### Distance to the site's neighbours, change in volume per atom and maximum gap near the Fermi level, point defects in crystals that contain sulfur

Listed here are 9 point defects in crystals that contain sulfur and their distance to the site's neighbours, change in volume per atom and maximum gap near the Fermi level, each value calculated by the unnamed code with r2SCAN+D3(BJ).

```json
[
  {"crystal": "NbS3", "crystal structure": "P-1", "defect": "25% Zr", "mean distance to neighbours (Å)": 2.624, "change in volume (%)": 1.952, "max. gap near the Fermi level (eV)": 0.2},
  {"crystal": "WMoTe2S2", "crystal structure": "Cm", "defect": "Al-doped, cell of 36 atoms", "mean distance to neighbours (Å)": 2.654, "change in volume (%)": 0.408, "max. gap near the Fermi level (eV)": 0.4},
  {"crystal": "In2SeS", "crystal structure": "R3m", "defect": "Sb-doped, cell of 32 atoms", "mean distance to neighbours (Å)": 2.737, "change in volume (%)": 1.976, "max. gap near the Fermi level (eV)": 0.6},
  {"crystal": "W3MoS8", "crystal structure": "P-6m2", "defect": "V-doped, cell of 48 atoms", "mean distance to neighbours (Å)": 2.344, "change in volume (%)": -0.671, "max. gap near the Fermi level (eV)": 0.8},
  {"crystal": "As2S3", "crystal structure": "C2/m", "defect": "C-doped, cell of 30 atoms", "mean distance to neighbours (Å)": 2.411, "change in volume (%)": -0.083, "max. gap near the Fermi level (eV)": 0.8},
  {"crystal": "ZrS2", "crystal structure": "CdI2 type", "defect": "P-doped, cell of 27 atoms", "mean distance to neighbours (Å)": 2.585, "change in volume (%)": -1.411, "max. gap near the Fermi level (eV)": 0.8},
  {"crystal": "Cd4Te3S", "crystal structure": "Pmm2", "defect": "Ga-doped, cell of 32 atoms", "mean distance to neighbours (Å)": 2.727, "change in volume (%)": -0.074, "max. gap near the Fermi level (eV)": 0.9},
  {"crystal": "HfS2", "crystal structure": "CdI2 type", "defect": "Se-doped, cell of 27 atoms", "mean distance to neighbours (Å)": 2.663, "change in volume (%)": 0.819, "max. gap near the Fermi level (eV)": 1.4},
  {"crystal": "CdS", "crystal structure": "wurtzite", "defect": "Hg-doped, cell of 36 atoms", "mean distance to neighbours (Å)": 2.555, "change in volume (%)": 0.135, "max. gap near the Fermi level (eV)": 1.5}
]
```

The largest change in volume per atom belongs to Sb-doped In2SeS (1.976 %), the smallest change in volume per atom to P-doped ZrS2 (-1.411 %). Crystals with a larger change in volume per atom mostly have a larger distance to the site's neighbours, with some exceptions. Compare NbS3 with 25% Zr and Ga-doped Cd4Te3S. NbS3 with 25% Zr has a larger change in volume per atom (1.952 % vs -0.074 %), but its distance to the site's neighbours is smaller: 2.624 Å vs 2.727 Å.